**Calculated density and volume per atom of crystals that contain oxygen**

CP2K calculations with LDA gave the density and volume per atom of the 14 crystals that contain oxygen tabulated below. Unlike the other columns, the mean atomic mass comes from the formula alone.

\begin{tabular}{lrrrr}
\hline
crystal & structure & mean atomic mass (u) & density (g/cm³) & volume per atom (Å³) \\
\hline
Mg3NiO4 & Pm-3m & 24 & 4.553 & 8.917 \\
ZnNiO2 & R-3m & 39 & 7.218 & 8.976 \\
Cd2SiO4 & I4/mmm & 45 & 7.336 & 10.248 \\
V2O5 & P2\_1/m & 26 & 3.995 & 10.800 \\
MgSnO3 & R-3 & 38 & 5.741 & 11.050 \\
CdSnO3 & Pnma & 56 & 7.832 & 11.837 \\
In2SiGeO7 & Cm & 40 & 5.499 & 12.143 \\
CaO2 & fluorite & 24 & 3.054 & 13.064 \\
MgBi2O6 & C2/m & 60 & 7.345 & 13.521 \\
Mg2Cd3O5 & Cm & 47 & 5.511 & 14.036 \\
Y2InCu3O6 & C2/m & 48 & 5.595 & 14.327 \\
Zn2SeO & P-4m2 & 56 & 5.858 & 15.996 \\
LaCO & C2/m & 56 & 5.615 & 16.453 \\
K3VO4 & I-42m & 29 & 2.569 & 18.765 \\
\hline
\end{tabular}

- A higher density tends to go with a higher mean atomic mass.
- Against this, ZnNiO2 has a higher density than Y2InCu3O6 (7.218 g/cm³ against 5.595 g/cm³) but a lower mean atomic mass (39 u against 48 u).
- More room per atom makes Y2InCu3O6 the less dense crystal: 14.327 Å³, compared with 8.976 Å³ for ZnNiO2. This more than offsets its heavier atoms.
- The density ranges from 2.569 g/cm³ for K3VO4 to 7.832 g/cm³ for CdSnO3.